Films that contain phosphorus: mean nearest-neighbour distance and surface energy

The following table gives the mean nearest-neighbour distance and surface energy of 19 films that contain phosphorus, as calculated with MACE-MPA-0 in MACE 0.3.16.

| crystal | crystal structure | film | mean nearest-neighbour distance (Å) | surface energy (J/m²) |
|---|---|---|---|---|
| CoPtW2P2(100) | Pmn2_1 | 7.9 Å | 2.3056 | 1.60 |
| Ga5As2P3(11-20) | R3m | 5.9 Å | 2.3750 | 0.66 |
| MoP(11-20) | WC type | 8.0 Å | 2.3985 | 2.27 |
| CrP(010) | Pnma | 7.5 Å | 2.2928 | 1.93 |
| Al2AsP(11-20) | R3m | 5.9 Å | 2.3532 | 0.71 |
| Ru2SbP(100) | Pmn2_1 | 7.9 Å | 2.3992 | 1.19 |
| SrCa2BiP(110) | P4/mmm | 12.3 Å | 2.9103 | 0.42 |
| InP(11-20) | wurtzite | 8.4 Å | 2.5373 | 0.51 |
| GaIn4As4P(100) | I-4m2 | 4.2 Å | 2.5446 | 0.43 |
| MoP2(010) | Cmc2_1 | 5.6 Å | 2.2997 | 1.20 |
| CoWP(010) | Pnma | 7.5 Å | 2.2854 | 2.28 |
| B5Sb2AsP2(11-20) | R3m | 6.9 Å | 1.9870 | 0.67 |
| TaP4(101) | P4/mmm | 5.4 Å | 2.3043 | 0.69 |
| AlB2PN2(100) | Imm2 | 6.7 Å | 1.6565 | 0.76 |
| InBP2(11-20) | P3m1 | 5.4 Å | 2.0758 | 0.02 |
| Ce2AsP(11-20) | R-3m | 4.1 Å | 2.7833 | 1.07 |
| Zr2NiP(010) | P2_1/m | 3.6 Å | 2.4501 | 1.91 |
| TaNbP2(11-20) | P-6m2 | 6.6 Å | 2.4850 | 2.05 |
| Al5InAs3P3(010) | Cm | 6.0 Å | 2.3829 | 0.66 |

Within this set of crystals, the surface energy and the mean nearest-neighbour distance showed no clear connection. Among these crystals, InBP2(11-20) had the lowest surface energy (0.02 J/m²) and CoWP(010) the highest (2.28 J/m²). The 4 crystals that contain indium had a mean surface energy of 0.41 J/m², against 1.29 J/m² for the others.